rev-vdW-DF2 calculations with VASP were performed for 9 crystals of space group P-6m2, and the resulting Young's modulus and bulk modulus are given in the table. Mean atomic masses were obtained from the formulae rather than from the calculations.

```json
[
  {"crystal": "BN", "Young's modulus (GPa)": 234.9, "mean atomic mass (u)": 12.4, "bulk modulus (GPa)": 140.00},
  {"crystal": "AlN", "Young's modulus (GPa)": 129.1, "mean atomic mass (u)": 20.5, "bulk modulus (GPa)": 104.29},
  {"crystal": "GeSiC2", "Young's modulus (GPa)": 128.8, "mean atomic mass (u)": 31.2, "bulk modulus (GPa)": 84.71},
  {"crystal": "BP", "Young's modulus (GPa)": 114.8, "mean atomic mass (u)": 20.9, "bulk modulus (GPa)": 70.80},
  {"crystal": "ZrSiC2", "Young's modulus (GPa)": 98.4, "mean atomic mass (u)": 35.8, "bulk modulus (GPa)": 142.61},
  {"crystal": "GaBN2", "Young's modulus (GPa)": 83.8, "mean atomic mass (u)": 27.1, "bulk modulus (GPa)": 102.46},
  {"crystal": "GePbC2", "Young's modulus (GPa)": 83.2, "mean atomic mass (u)": 76.0, "bulk modulus (GPa)": 60.14},
  {"crystal": "BSb", "Young's modulus (GPa)": 72.9, "mean atomic mass (u)": 66.3, "bulk modulus (GPa)": 48.34},
  {"crystal": "GaInTe2", "Young's modulus (GPa)": 33.7, "mean atomic mass (u)": 109.9, "bulk modulus (GPa)": 22.54}
]
```

A broad positive correlation between bulk modulus and Young's modulus is observed, with a higher bulk modulus mostly going together with a higher Young's modulus. This tendency is not followed by ZrSiC2 and AlN. Although the bulk modulus of ZrSiC2 is higher (142.61 GPa against 104.29 GPa), its Young's modulus of 98.4 GPa is lower than the 129.1 GPa of AlN. The 3 crystals that contain nitrogen show a mean bulk modulus of 115.58 GPa, compared with 71.52 GPa for the remaining ones.